The table below lists the elastic constant C12 and minimum optical phonon frequency of 15 crystals that contain yttrium, and every value in it was calculated with SevenNet-l3i5+D3(BJ) in SevenNet 0.13.0.

```
crystal           C12 (GPa)  min. optical phonon at Γ (cm⁻¹)
KYI2F2 (R3m)          22.95                             35.6
YScF6 (P-3m1)         67.14                             51.8
YAlN2 (P3m1)          88.39                            162.7
GdY2N3 (P-3m1)        91.34                             98.2
YSc4N5 (R-3m)         97.87                            114.3
Y3SbO6 (R3)          109.78                             95.8
YGaIn4N6 (P3)        114.56                             91.9
LaYNb2O8 (I-4)       116.57                             89.9
Y2GaInN4 (P-42m)     117.89                            105.5
YGa2InO6 (P-3m1)     124.61                             89.0
YBe2N2Cl (P-6m2)     131.77                             45.9
YScAl2O6 (P-3m1)     133.42                            120.3
Y2ScInO6 (R3)        143.01                            146.7
LuYO3 (P3m1)         155.76                            115.9
YSc2AlO6 (P-6m2)     181.69                           -152.1
```

Knowing the elastic constant C12 of a crystal in this table does not tell us much about its minimum optical phonon frequency, since the two show no clear relation here. Reading down the column, we find that the minimum optical phonon frequency is highest for YAlN2, at 162.7 cm⁻¹, and lowest for YSc2AlO6, at -152.1 cm⁻¹.

Here is a point that often confuses beginners. When a table of phonon frequencies shows a negative number, it is reporting an imaginary frequency, and an imaginary frequency means that the structure is not stable in the form shown.